# Point defects in crystals that contain ruthenium: change in volume per atom and density of states near the Fermi level

This table summarises the change in volume per atom and density of states near the Fermi level of 12 point defects in crystals that contain ruthenium. The values are not measured but were calculated with PBEsol in the unnamed code.

```
crystal      crystal structure                                                             defect  change in volume (%)  DOS within 0.4 eV of the Fermi level (states/eV per atom)
Al2NiRu                Heusler                                         Ga-doped, cell of 32 atoms                 0.116                                                        0.4
Ru                         hcp                                                            2.78% V                -0.083                                                        0.8
Al6Cu3IrRu4               Amm2                                                           16.7% Ga                 0.219                                                        0.5
ScRu                 CsCl type                                                             25% Zr                 1.364                                                        0.7
HfRu                      Cmmm  Au-doped, −2% biaxial strain in the (110) plane, cell of 32 atoms                 0.736                                                        0.4
LaRu4P12                  Im-3                                         Mn-doped, cell of 34 atoms                -0.369                                                        0.3
Ta2RuW                  P4/mmm                                         Ti-doped, cell of 32 atoms                -0.406                                                        0.5
Mg2Ga3Ru                  R-3m                                         Zn-doped, cell of 24 atoms                -0.399                                                        0.4
Ba2TiRuO6                Fm-3m                                          V-doped, cell of 40 atoms                -0.690                                                        0.3
Al3Ru4Mo                I4/mmm                                         Ag-doped, cell of 32 atoms                 0.924                                                        0.3
Al3Ru2                  I4/mmm                                         In-doped, cell of 45 atoms                 1.153                                                        0.3
Al6Ni3PtRu2             P4/mmm                                                           16.7% Ge                 1.303                                                        0.4
```

Within this set, the largest change in volume per atom belongs to ScRu with 25% Zr (1.364 %), while the smallest change in volume per atom is found for V-doped Ba2TiRuO6 (-0.690 %). In these data, knowledge of the density of states near the Fermi level gives little indication of the change in volume per atom. The 5 crystals that contain aluminium have a mean change in volume per atom of 0.743 %, compared with 0.022 % for the remainder.